### Calculated defect formation energy and outward shift of the neighbours of point defects in crystals that contain boron

In the table I have put together the defect formation energy and outward shift of the neighbours of 13 point defects in crystals that contain boron. I calculated every value myself in MACE 0.3.16 at the MACE-MPA-0 level.

| crystal | crystal structure | defect | defect formation energy (eV) | mean outward shift of neighbours (Å) |
|---|---|---|---|---|
| AlGaB2P4 | P3m1 | Ga-on-B antisite (site 2 of 2), cell of 32 atoms | −0.4 | 0.23 |
| B3PN2 | P3m1 | P vacancy, cell of 23 atoms | −0.2 | −0.18 |
| MnB2 | P6/mmm | B vacancy, cell of 23 atoms | 0.1 | −0.08 |
| GaBSbAs | R3m | Sb-on-Ga antisite, cell of 28 atoms | 1.2 | 0.17 |
| Ta3B4 | Immm | Ta vacancy (7-fold site), cell of 34 atoms | 1.8 | −0.01 |
| Fe2WB3 | Amm2 | W vacancy, cell of 35 atoms | 2.0 | −0.09 |
| B6P | R-3m | B vacancy (next to 6 B), cell of 27 atoms | 2.2 | 0.04 |
| MgScB4 | Pmmm | Mg vacancy, cell of 23 atoms | 2.3 | 0.02 |
| NdB6 | Pm-3m | B vacancy, cell of 27 atoms | 2.5 | −0.01 |
| LaRh3B2 | P6/mmm | Rh vacancy, cell of 35 atoms | 2.9 | 0.02 |
| NbMoB4 | P6/mmm | Nb vacancy, cell of 23 atoms | 3.0 | −0.04 |
| Re3WB8 | Imm2 | Re vacancy (site 1 of 2), cell of 23 atoms | 4.3 | 0.00 |
| SrAl2B2O7 | R32 | B vacancy, cell of 35 atoms | 10.1 | 0.05 |

At the top of the range for outward shift of the neighbours is the Ga-on-B antisite in AlGaB2P4 with 0.23 Å, and at the bottom is the P vacancy in B3PN2 with −0.18 Å. As far as this table shows, the defect formation energy does not follow the outward shift of the neighbours in any obvious way.